### Table of formation energy and elastic constant C12: crystals that contain yttrium

The formation energy and elastic constant C12 of 15 crystals that contain yttrium were computed with MACE, using MACE-MPA-0+D3(BJ), and are shown in the following table.

```
crystal    structure  formation energy (eV/atom)  C12 (GPa)
YSc2AlO6          R3                     -3.5886     144.04
YInCO         P6_3mc                     -1.2102      95.17
YAlCO         P6_3mc                     -1.7701      98.75
YScInN3         P3m1                     -1.2491     116.24
YScO3            R32                     -3.7232     141.30
LaYAl2O6      P4/mmm                     -3.5160     128.54
YGaCO         P6_3mc                     -1.4443      89.92
LaYGeI2          R3m                     -1.4741      20.80
YAlGa2O6          R3                     -2.7313     160.87
Y2GaInO6       P-6m2                     -2.8606     118.94
YScAl2O6          R3                     -3.3952     142.75
YSc3GaN5         R3m                     -1.6408     116.19
YInO3            R32                     -2.7515     132.77
Y2GaInS6       P-6m2                     -1.3706      73.48
Y2Sc4InN7       I4mm                     -1.6675      79.51
```

The highest elastic constant C12 in the table belongs to YAlGa2O6, at 160.87 GPa. The lowest belongs to LaYGeI2, at 20.80 GPa. On the whole, a higher formation energy goes together with a lower elastic constant C12 in this table.

The tendency does not hold for YScInN3 and Y2Sc4InN7. With -1.2491 eV/atom against -1.6675 eV/atom, YScInN3 has the higher formation energy, but with 116.24 GPa against 79.51 GPa, its elastic constant C12 is higher. The 10 crystals that contain oxygen have a mean elastic constant C12 of 125.31 GPa. For the others, the mean is 81.24 GPa. The series YAlCO 98.75 GPa, YGaCO 89.92 GPa, YInCO 95.17 GPa replaces one element by the next heavier member of its group each time. The elastic constant C12 goes up at some steps and down at others.